Calculated values: minimum optical phonon frequency, Young's modulus and density of crystals of space group P4/nmm

This table covers 15 crystals of space group P4/nmm. For each it gives minimum optical phonon frequency, Young's modulus and density, as calculated with PET-MAD-S 1.6 using UPET.

```
crystal    min. optical phonon at Γ (cm⁻¹)  Young's modulus (GPa)  density (g/cm³)
TiRuGe                               145.9                  194.2             7.60
WSiGe                                117.2                  358.4            11.09
VAlN                                  95.0                  160.3             4.64
ZrHfN2                                92.2                  331.2            10.39
LiBe2Ge2                              72.9                   91.2             3.92
CaMgBiF                               68.8                   60.6             5.43
NaAgSe                                61.5                   43.9             5.30
CaIF                                  58.2                   49.5             4.26
BaGaGeF                               54.3                   49.4             5.57
BaZnPdSb2                             52.2                   65.7             7.27
PdIrGe                                50.7                  124.4            13.08
CsZnBi                                37.2                   23.9             6.29
LiZrPb2                               36.7                   90.2             9.39
SrAgSeBr                              24.6                   35.7             5.61
LiBe2GePb                             21.9                   42.2             6.03
```

The minimum optical phonon frequency and the Young's modulus tend to go together. A higher minimum optical phonon frequency usually comes with a higher Young's modulus. Not every pair fits. For NaAgSe the minimum optical phonon frequency is 61.5 cm⁻¹, for LiZrPb2 it is 36.7 cm⁻¹, so NaAgSe has the higher minimum optical phonon frequency. Its Young's modulus, 43.9 GPa, is still lower than that of LiZrPb2, 90.2 GPa. WSiGe has the highest Young's modulus in the table, 358.4 GPa. CsZnBi has the lowest Young's modulus, 23.9 GPa.